# A table of band gaps for crystals that contain oxygen

For this table we took 8 crystals that contain oxygen and ran r2SCAN calculations in VASP to get their band gaps. The structures we used had already been relaxed with PBEsol, a different method from the one used here. Mean atomic mass was taken straight from the formula rather than from the calculations.

```json
[
  {"crystal": "NaYZr2O6", "structure": "Pmm2", "band gap (eV)": 4.0, "mean atomic mass (u)": 39.03},
  {"crystal": "ZrHfO4", "structure": "P4/mmm", "band gap (eV)": 3.9, "mean atomic mass (u)": 55.62},
  {"crystal": "SnPbO3", "structure": "cubic perovskite", "band gap (eV)": 2.2, "mean atomic mass (u)": 74.78},
  {"crystal": "SrSn2PbO6", "structure": "P4/mmm", "band gap (eV)": 2.2, "mean atomic mass (u)": 62.82},
  {"crystal": "ScZr2AuO6", "structure": "I-42m", "band gap (eV)": 0.3, "mean atomic mass (u)": 52.04},
  {"crystal": "BaRu2PbO6", "structure": "I-42m", "band gap (eV)": 0.0, "mean atomic mass (u)": 64.27},
  {"crystal": "TiTaO4", "structure": "P4/mmm", "band gap (eV)": 0.0, "mean atomic mass (u)": 48.80},
  {"crystal": "ZrHfTiMoO8", "structure": "P2", "band gap (eV)": 0.0, "mean atomic mass (u)": 45.13}
]
```

Put side by side, mean atomic mass and band gap showed no clear relation for these crystals.